The table lists the minimum direct gap and mean nearest-neighbour distance of 15 sheets that contain sulfur, calculated with PBEsol in GPAW.

\begin{tabular}{lrr}
\hline
crystal & minimum direct gap (eV) & mean nearest-neighbour distance (Å) \\
\hline
ZnSnS2 & 1.8 & 2.4168 \\
InBi2SbS6 & 1.3 & 2.6638 \\
SiPbCS & 0.6 & 2.0294 \\
LiGaSeS & 1.0 & 2.4022 \\
ScInSb2S6 & 1.4 & 2.5593 \\
Pt2SeS3 & 1.7 & 2.3936 \\
WMoTe3S & 1.3 & 2.5476 \\
Sn4SeS7 & 1.4 & 2.5791 \\
GeSb2Te2S2 & 0.2 & 2.7885 \\
SbAsS3 & 1.1 & 2.5926 \\
SnBiSbS4 & 0.8 & 2.7536 \\
In6TeSe3S2 & 1.7 & 2.6046 \\
Sc2Se2S & 1.8 & 2.6041 \\
TaReS4 & 1.6 & 2.3916 \\
HgBiSeS2 & 0.9 & 2.4258 \\
\hline
\end{tabular}

Sorting by the mean nearest-neighbour distance leaves the minimum direct gap without any clear pattern.